**Calculated electron affinity, mean nearest-neighbour distance, ionisation energy and net spin moment per atom of single layers**

For 11 single layers, we calculated the electron affinity, mean nearest-neighbour distance, ionisation energy and net spin moment per atom with r2SCAN, using the unnamed code, and the results are collected in the table below.

\begin{tabular}{lrrrr}
\hline
crystal & electron affinity (eV) & mean nearest-neighbour distance (Å) & ionisation energy (eV) & net moment per atom (μB) \\
\hline
NiCuO4 & 7.9 & 1.8514 & 8.0 & 0.167 \\
CoNiO4 & 7.9 & 1.8563 & 8.3 & 0.167 \\
TiCl3 & 5.1 & 2.4239 & 5.8 & 0.250 \\
MnSb2F12 & 5.6 & 1.9101 & 8.5 & 0.333 \\
VClO & 5.6 & 2.1000 & 5.8 & 0.667 \\
NiBr2 & 4.8 & 2.5466 & 6.7 & 0.667 \\
MgMnBr4 & 3.7 & 2.6840 & 6.6 & 0.833 \\
Cr2BrClO2 & 4.7 & 2.1177 & 6.2 & 1.000 \\
MnPS3 & 4.8 & 2.1502 & 5.8 & 1.000 \\
CrOF & 4.9 & 1.9513 & 7.0 & 1.000 \\
MnBr2 & 3.9 & 2.6949 & 6.5 & 1.667 \\
\hline
\end{tabular}

Averaged over the 4 crystals that contain bromine, the net spin moment per atom is 1.042 μB, compared with 0.512 μB for the remaining ones. Crystals with a larger net spin moment per atom tend to have a smaller electron affinity. An exception is Cr2BrClO2: its net spin moment per atom is larger than that of MgMnBr4 (1.000 μB against 0.833 μB), yet its electron affinity is larger (4.7 eV against 3.7 eV).